**Calculated formation energy, lattice parameter a, lattice parameter b and band gap for crystals of space group Pnc2**

We calculated formation energy, lattice parameter a, lattice parameter b and band gap for 10 crystals of space group Pnc2 with r2SCAN, using VASP 6.6.1, and put the results in the table below.

| crystal | formation energy (eV/atom) | a (Å) | b (Å) | band gap (eV) |
|---|---|---|---|---|
| CdWSe4 | -0.246 | 6.9253 | 5.5560 | 0.0 |
| ZnWSe4 | -0.251 | 6.5221 | 5.4836 | 0.0 |
| ZrSnO4 | -2.808 | 5.2334 | 4.9153 | 3.8 |
| HfSnO4 | -2.881 | 5.2177 | 4.8438 | 3.8 |
| WSiO4 | -2.221 | 5.1596 | 4.2430 | 0.0 |
| TiSnO4 | -2.610 | 5.0618 | 4.6571 | 3.5 |
| VWO4 | -2.404 | 5.0528 | 4.5617 | 0.0 |
| VSnO4 | -2.220 | 4.9801 | 4.6175 | 0.2 |
| TiGeO4 | -2.583 | 4.8523 | 4.4718 | 2.9 |
| TiVO4 | -2.984 | 4.8453 | 4.5025 | 0.0 |

Of all the crystals listed, CdWSe4 comes out with the largest lattice parameter a, 6.9253 Å, while TiVO4 has the smallest, 4.8453 Å. In most cases, a crystal with a larger lattice parameter b also has a larger lattice parameter a. VSnO4 and WSiO4 don't follow the trend. The lattice parameter b of VSnO4 is 4.6175 Å, that of WSiO4 4.2430 Å, yet VSnO4 has the smaller lattice parameter a: 4.9801 Å against 5.1596 Å. Take the 4 crystals that contain tungsten: mean lattice parameter a 5.9150 Å. The others: mean lattice parameter a 5.0318 Å.